Calculated band gaps of 13 crystals of space group C222 (mBJ, VASP). Before these calculations, each structure was relaxed with PBE. The mean atomic mass column comes from the formula alone.

| crystal | mean atomic mass (u) | band gap (eV) |
|---|---|---|
| Ge2CO6 | 28.1 | 5.7 |
| TiSi2O6 | 22.2 | 4.9 |
| Ga6P5N | 48.9 | 1.7 |
| SnC2O6 | 26.5 | 3.8 |
| In6P5N | 71.5 | 0.8 |
| ZrSi2O6 | 27.0 | 6.3 |
| Al6P5N | 27.6 | 1.9 |
| HfSi2O6 | 36.7 | 7.7 |
| In3AsP2 | 80.2 | 1.1 |
| Sn2CO6 | 38.4 | 3.4 |
| W2MoSi6 | 70.2 | 0.0 |
| Ti2SnO6 | 34.5 | 4.6 |
| RbKMg4As2S2 | 43.6 | 2.0 |

On the whole, the band gap is smaller where the mean atomic mass is higher. Compared with SnC2O6, HfSi2O6 has the higher mean atomic mass (36.7 u against 26.5 u), yet its band gap of 7.7 eV is larger than the 3.8 eV of SnC2O6. For Ge2CO6 the mean atomic mass is 28.1 u and the band gap 5.7 eV, for Al6P5N they are 27.6 u and 1.9 eV. Similar mean atomic mass, clearly different band gap.